## Minimum direct gaps of crystals that contain gallium, calculated values

Using SIESTA at the PW91 level, I obtained the minimum direct gaps of 15 crystals that contain gallium, as listed below. All structures were first relaxed with PBE, and I used them as they were. I obtained the mean atomic mass from the formula of each crystal, not from the calculations.

\begin{tabular}{lrrr}
\hline
crystal & structure & mean atomic mass (u) & minimum direct gap (eV) \\
\hline
Sc3AlGaN5 & Imm2 & 30.2 & 1.085 \\
AlGa5N6 & P31m & 38.3 & 2.144 \\
GaBiO4 & P3\_121 & 57.1 & 1.047 \\
GaInP2 & R3m & 61.6 & 0.589 \\
AlGa2InO6 & R3 & 37.7 & 2.490 \\
ZnGa2S4 & I-4 & 47.6 & 2.307 \\
Ga2O3 & Ia-3 & 37.5 & 2.257 \\
Ga2O3 & C2/m & 37.5 & 1.896 \\
ScAl2GaN4 & Pm & 28.1 & 3.315 \\
Ga2InN3 & Cmc2\_1 & 49.4 & 0.924 \\
GaTlTeSe & P4/mbm & 120.2 & 0.696 \\
Sc2AlGaO6 & R3 & 28.3 & 4.503 \\
Sc2GaN3 & P-3m1 & 33.6 & 2.014 \\
Al3GaInAs5 & R3m & 64.0 & 0.397 \\
Ga2HgS4 & I-4 & 66.9 & 1.693 \\
\hline
\end{tabular}

The mean atomic mass and the minimum direct gap tend to move in opposite directions: where the mean atomic mass is higher, the minimum direct gap is mostly smaller. I note an exception in ZnGa2S4 and Sc3AlGaN5: ZnGa2S4 has the higher mean atomic mass (47.6 u, against 30.2 u for Sc3AlGaN5), while its minimum direct gap of 2.307 eV is larger than the 1.085 eV of Sc3AlGaN5. The minimum direct gap ranges from 0.397 eV for Al3GaInAs5 up to 4.503 eV for Sc2AlGaO6.